Results for crystals of space group R32: density, Young's modulus, elastic constant C33 and elastic constant C11

The table lists the density, Young's modulus, elastic constant C33 and elastic constant C11 of 9 crystals of space group R32, as calculated at the SevenNet-l3i5 level with SevenNet 0.13.0.

```
crystal        density (g/cm³)  Young's modulus (GPa)  C33 (GPa)  C11 (GPa)
MnSnO3                     5.9                  129.1      209.3      217.9
RbMg2BO3F2                 2.4                   40.6       19.3       92.6
Ca6Ti2ZnCoO12              4.0                  120.8      242.8      170.3
Cr6As5P                    6.3                  127.3      152.0      142.2
CoSnO3                     6.3                  121.0      198.1      219.4
YAlO3                      4.7                  185.6      211.9      291.0
La3AlO6                    5.7                  113.2      140.5      192.4
Li5Bi                      3.3                   22.6       39.9       35.5
CdPbO3                     8.3                   98.8      141.1      181.5
```

Crystals with a higher Young's modulus tend to have a higher elastic constant C33 as well. A departure from this tendency is seen for MnSnO3 and Ca6Ti2ZnCoO12. Although the Young's modulus of MnSnO3 (129.1 GPa) is higher than that of Ca6Ti2ZnCoO12 (120.8 GPa), its elastic constant C33 is lower, at 209.3 GPa against 242.8 GPa. Of all entries, Ca6Ti2ZnCoO12 has the highest elastic constant C33 and RbMg2BO3F2 the lowest, with 242.8 GPa and 19.3 GPa respectively.